For each of 8 crystals that contain gallium, the table shows the elastic constant C12 and volume per atom. These are calculated values (r2SCAN, VASP 6.6.1). A calculation like this says nothing about whether each crystal can be made. A few of them are known only on paper.

| crystal | structure | C12 (GPa) | volume per atom (Å³) |
|---|---|---|---|
| YScGaN3 | P3m1 | 186.95 | 11.8 |
| Y3GaN4 | R-3m | 139.42 | 13.3 |
| ScAlGaN3 | P3m1 | 135.19 | 9.7 |
| AlGaInN3 | P6_3mc | 116.03 | 12.4 |
| AgGaS2 | I-42d | 60.02 | 21.5 |
| Ga2CdSiAs4 | I-42m | 49.65 | 23.4 |
| Ga2CdPbAs4 | I-42m | 45.73 | 26.2 |
| AlGaInAs3 | P3m1 | 40.54 | 24.6 |

The highest elastic constant C12 belongs to YScGaN3 (186.95 GPa), the lowest elastic constant C12 to AlGaInAs3 (40.54 GPa). Ordering the crystals by rising elastic constant C12 puts them roughly in order of falling volume per atom.

YScGaN3 and ScAlGaN3 are an exception. YScGaN3 has a higher elastic constant C12 than ScAlGaN3 (186.95 GPa and 135.19 GPa), but a larger volume per atom (11.8 Å³ and 9.7 Å³). Averaged over the 4 crystals that contain nitrogen, the elastic constant C12 is 144.40 GPa. For the others it is 48.98 GPa.